Films that contain nitrogen, computed surface energy and minimum direct gap

The table below lists the surface energy and minimum direct gap of 13 films that contain nitrogen, calculated with PBEsol in GPAW.

```
crystal          crystal structure    film  surface energy (J/m²)  minimum direct gap (eV)
B2PN(11-20)                    R3m   5.8 Å                   0.19                      1.1
InN(10-10)                wurtzite   9.2 Å                   1.35                      0.3
B4PN3(010)                      Cm   6.8 Å                   0.65                      2.5
Y4InN5(010)                   Immm   4.8 Å                   0.99                      1.1
Y2AlInN4(11-20)               P3m1   7.2 Å                   1.08                      1.2
Si2CN4(010)                 P2_1/m   4.1 Å                   2.10                      0.9
MgSiN2(11-20)                 P3m1   6.2 Å                   1.09                      1.9
TiMoN2O2(001)                 C2/m  12.6 Å                   0.78                      1.5
ScAlN2(11-20)                 R-3m   9.1 Å                   2.84                      1.3
YWN3(001)                     C2/c  11.6 Å                   1.64                      1.6
SiGeN2O(010)                    Cm   4.5 Å                   2.11                      0.8
AlBN2(010)                      Cm   6.7 Å                   2.14                      2.1
Sr2IN(11-20)                  R-3m   7.9 Å                   0.52                      1.0
```

B4PN3(010) shows the largest minimum direct gap, 2.5 eV, whereas InN(10-10) shows the smallest, 0.3 eV. The minimum direct gap and the surface energy do not appear to be related in any clear way here. The 3 crystals that contain boron have a mean minimum direct gap of 1.9 eV, the remaining ones a mean of 1.2 eV.